For this exercise we took 13 point defects in crystals that contain fluorine and calculated their change in volume per atom and distance to the site's neighbours with PBEsol, using Quantum ESPRESSO 7.5. The results are in the table.

| crystal | crystal structure | defect | change in volume (%) | mean distance to neighbours (Å) |
|---|---|---|---|---|
| NaLi2F3 | P2_1/m | Sr-doped, cell of 24 atoms | 20.045 | 2.39 |
| CaF2 | fluorite | 12.5% Ba | 5.781 | 2.56 |
| BeF2 | P6_222 | Ga-doped, cell of 27 atoms | 2.790 | 1.97 |
| AlF3 | ReO3 type | 11.1% Zn | 2.597 | 1.93 |
| ZnPtF6 | R-3 | Mn-doped, cell of 32 atoms | 2.086 | 2.00 |
| Li2MnF5 | C2/c | Ti-doped, cell of 32 atoms | 1.930 | 1.86 |
| KNiF3 | cubic perovskite | Tl-doped, cell of 30 atoms | 0.954 | 2.85 |
| Ti2Pb2P3F3 | Pmmm | Si-doped, cell of 30 atoms | −0.038 | 2.59 |
| Ag2F | CdI2 type | 11.1% C | −0.165 | 2.27 |
| Sr2SbF | P4/mmm | 12.5% O | −0.336 | 2.41 |
| AgHF2 | R-3m | Cd-doped, cell of 32 atoms | −0.385 | 2.26 |
| RbAgF3 | I4/mcm | 4.17% O | −0.531 | 2.01 |
| Cs2PtF6 | Fm-3m | Cu-doped, cell of 36 atoms | −0.912 | 1.87 |

In this set of crystals, the distance to the site's neighbours told us little about the change in volume per atom. We saw no clear pattern between them. The largest distance to the site's neighbours in the table belonged to Tl-doped KNiF3, with 2.85 Å, and the smallest to Ti-doped Li2MnF5, with 1.86 Å.